## Crystals that contain oxygen compared by band gap, formation energy, density and mean nearest-neighbour distance

We calculated the band gap, formation energy, density and mean nearest-neighbour distance of 7 crystals that contain oxygen with r2SCAN, running the calculations in the unnamed plane-wave code. The table gathers the results.

| crystal | band gap (eV) | formation energy (eV/atom) | density (g/cm³) | mean nearest-neighbour distance (Å) |
|---|---|---|---|---|
| RuO2 (Pa-3) | 0.00 | -1.12 | 7.8 | 1.98 |
| NaO (P-62m) | 2.48 | -1.20 | 2.7 | 1.93 |
| CaMgO4 (P2_1/c) | 4.16 | -1.96 | 3.2 | 1.72 |
| YNbCd2O6 (Fm-3m) | 0.00 | -2.13 | 5.9 | 2.17 |
| SrGeO3 (R32) | 2.09 | -2.14 | 5.5 | 2.02 |
| Sr3P2O8 (R-3m) | 6.45 | -3.17 | 4.5 | 1.76 |
| Zr2HfSi3O12 (P2) | 5.36 | -3.21 | 3.8 | 1.71 |

Sort the rows by mean nearest-neighbour distance and the band gap mostly drops as you go, so a larger mean nearest-neighbour distance usually means a smaller band gap. SrGeO3 and RuO2 run against this tendency. SrGeO3 has the larger mean nearest-neighbour distance of the two (2.02 Å and 1.98 Å), while its band gap is larger (2.09 eV and 0.00 eV).